### Band gap and mean nearest-neighbour distance across crystals that contain lutetium

We calculated the band gap and mean nearest-neighbour distance for 8 crystals that contain lutetium, using OFR2 in VASP 6.6.1, and collected the results in the table that follows.

```
crystal             band gap (eV)  mean nearest-neighbour distance (Å)
LaLuAl2O6 (P4/mmm)            3.3                                 2.01
LuAl2BiO6 (P4/mmm)            2.9                                 2.00
Lu4GeSnTe2 (I-4)              0.4                                 2.78
LuTe (WC type)                0.0                                 3.02
LuPd2Sn (Heusler)             0.0                                 2.87
LuYAl2O6 (P4/mmm)             3.0                                 1.98
Lu3Sb2S (P-3m1)               0.0                                 2.87
Lu2SnTe (I-42d)               0.4                                 2.89
```

If you sort by band gap, the mean nearest-neighbour distances tend to drop as you go, so a larger band gap mostly goes with a smaller mean nearest-neighbour distance. Compare Lu2SnTe with LuPd2Sn. The band gap is larger for Lu2SnTe (0.4 eV against 0.0 eV), but the mean nearest-neighbour distance of Lu2SnTe is larger (2.89 Å against 2.87 Å). Of all the crystals here, the mean nearest-neighbour distance is largest for LuTe (3.02 Å) and smallest for LuYAl2O6 (1.98 Å).